**Computed Grüneisen parameter, effective hole mass, heat capacity at 300 K and linear thermal expansion coefficient at 300 K of crystals that contain phosphorus**

Here are the Grüneisen parameter, effective hole mass, heat capacity at 300 K and linear thermal expansion coefficient at 300 K for 11 crystals that contain phosphorus. All values were calculated with PBEsol, using VASP 6.6.1.

| crystal | Grüneisen parameter at 300 K | hole mass (mₑ) | isobaric heat capacity at 300 K (J/(K·mol of atoms)) | linear thermal expansion at 300 K (×10⁻⁶/K) |
|---|---|---|---|---|
| K4CdAsP (R3m) | 1.20 | 2.003 | 24.88 | 26.48 |
| BPSe4 (I-4) | 0.54 | 0.372 | 21.55 | 9.85 |
| CuPN2 (I-42d) | 1.56 | 1.742 | 16.26 | 6.54 |
| Ga3AsP2 (Imm2) | 0.72 | 0.184 | 22.39 | 5.38 |
| Ga2BP3 (P3m1) | 0.74 | 0.240 | 20.36 | 4.89 |
| Ga3BP4 (P-43m) | 0.75 | 0.325 | 20.63 | 4.85 |
| GaP (wurtzite) | 0.67 | 0.257 | 21.89 | 4.81 |
| Si2P2O (Cmc2_1) | 0.20 | 0.684 | 18.99 | 4.05 |
| B2SbP (P-4m2) | 0.81 | 0.238 | 17.06 | 3.97 |
| Al4Sb3P (P-43m) | 0.50 | 0.197 | 22.40 | 3.81 |
| Al3InP4 (R3m) | 0.51 | 0.335 | 21.24 | 3.42 |

Of all the crystals here, K4CdAsP has the highest heat capacity at 300 K (24.88 J/(K·mol of atoms)), while CuPN2 has the lowest (16.26 J/(K·mol of atoms)). The Grüneisen parameter does not follow the heat capacity at 300 K in any obvious pattern here.